# Crystals that contain silicon: computed formation energy and mean nearest-neighbour distance

Calculations with PET-OMat-S in UPET 0.3.1 were carried out for 8 crystals that contain silicon, and the resulting formation energy and mean nearest-neighbour distance are collected in the table.

| crystal | structure | formation energy (eV/atom) | mean nearest-neighbour distance (Å) |
|---|---|---|---|
| SiGe2C3 | P3m1 | 0.169 | 1.937 |
| Fe4Si3Sn | R3 | -0.202 | 2.340 |
| Si5GeP7N | Pm | -0.213 | 2.121 |
| CoNiSiGe | Pm | -0.375 | 2.313 |
| Ti2TaVSi4 | Pmm2 | -0.382 | 2.565 |
| TiNi2PdSi4 | Pm | -0.395 | 2.394 |
| V3NiSi4 | R3 | -0.427 | 2.389 |
| Pt4RuMoSi6 | Pm | -0.591 | 2.441 |

The highest formation energy in the table is found for SiGe2C3 (0.169 eV/atom), and the lowest formation energy for Pt4RuMoSi6 (-0.591 eV/atom). A higher formation energy mostly goes together with a smaller mean nearest-neighbour distance in this table.

An exception is found for Ti2TaVSi4 and V3NiSi4: Ti2TaVSi4 has the higher formation energy of the two (-0.382 eV/atom against -0.427 eV/atom), yet its mean nearest-neighbour distance is larger (2.565 Å against 2.389 Å). The 3 crystals that contain germanium have a mean formation energy of -0.140 eV/atom. For the remaining crystals it is -0.399 eV/atom.